Calculated maximum atomic spin moment and gap between filled and empty levels of point defects in crystals that contain indium

The following table reports calculated maximum atomic spin moment and gap between filled and empty levels for 6 point defects in crystals that contain indium, obtained with AM05 in VASP. Structural relaxation had been carried out separately with PBE before the properties were computed.

| crystal | crystal structure | defect | max. spin moment of an atom (μB) | gap between filled and empty levels (eV) |
|---|---|---|---|---|
| InCuO2 | R-3m | In vacancy, cell of 27 atoms | 0.26 | 0.000 |
| GaIn3O6 | R3 | In vacancy (site 1 of 3), cell of 39 atoms | 0.38 | 0.000 |
| ScAl2InN4 | Pm | Ge-doped, cell of 32 atoms | 0.26 | 0.025 |
| AlIn3P3N | Amm2 | In vacancy (next to 1 N), cell of 31 atoms | 0.33 | 0.039 |
| ScInO3 | R3c | Pb-doped, cell of 40 atoms | 0.20 | 0.088 |
| Ga2InN3 | P6_3mc | Fe-doped, cell of 36 atoms | 3.74 | 0.339 |

The gap between filled and empty levels does not follow the maximum atomic spin moment in any clear way across the table.